### Computed density, Poisson's ratio and transverse speed of sound of crystals that contain nitrogen

Calculations with MACE-MPA-0 in MACE 0.3.16 gave the density, Poisson's ratio and transverse speed of sound of 8 crystals that contain nitrogen, which are listed in the table.

```
crystal,structure,density (g/cm³),Poisson's ratio,transverse speed of sound (km/s)
Ta2W2C3N,Fmm2,15.07,0.3171,3.306
HfNb5N6,C2/m,8.97,0.3498,3.274
ZrHfAlN3,P3m1,8.53,0.2945,3.532
ZrNb2VN4,P3m1,7.46,0.2735,4.568
ScInN2,R-3m,6.40,0.2522,3.828
Ti2CrN3,C2/c,5.77,0.2766,4.600
AlGaB2N4,Cm,4.31,0.2568,5.504
Sc2AlN3,C2/m,4.16,0.2358,5.793
```

In most pairs of crystals, the one with the higher density had the lower transverse speed of sound. An example that did not follow was Ta2W2C3N against HfNb5N6. The density was 15.07 g/cm³ for Ta2W2C3N and 8.97 g/cm³ for HfNb5N6, yet the transverse speed of sound of Ta2W2C3N (3.306 km/s) was higher than that of HfNb5N6 (3.274 km/s). Of the crystals in the table, 3 contain aluminium. Their mean transverse speed of sound was 4.943 km/s, against 3.915 km/s for the others.